For 11 crystals of four elements, the table gives the effective electron mass and minimum direct gap as calculated with PBE in CP2K.

| crystal | electron mass (mₑ) | minimum direct gap (eV) |
|---|---|---|
| Zn3Cd2SeS4 (R3m) | 0.120 | 0.68 |
| SrMgZnN2 (P2/c) | 0.141 | 1.04 |
| Na2LiBr2Cl (P3m1) | 0.355 | 4.23 |
| NaNbBi2O6 (P4mm) | 0.424 | 1.78 |
| MgSi2SnO7 (C2) | 0.444 | 3.00 |
| K2ZrZnO4 (F-43m) | 0.507 | 2.07 |
| Si4GePbN8 (Pm) | 0.527 | 1.79 |
| SrZr3Pb2O9 (Amm2) | 0.664 | 3.34 |
| ScGaAsN (P3m1) | 0.721 | 1.28 |
| LiPbOF (P4/nmm) | 0.871 | 2.64 |
| Zn3Pb5SeS7 (P3m1) | 1.015 | 1.18 |

The effective electron mass does not follow the minimum direct gap in any clear way here. For the 4 crystals that contain lead, the mean effective electron mass is 0.769 mₑ. For all others it is 0.387 mₑ. The table places Zn3Pb5SeS7 at one end of the effective electron mass range, with 1.015 mₑ, and Zn3Cd2SeS4 at the other, with 0.120 mₑ.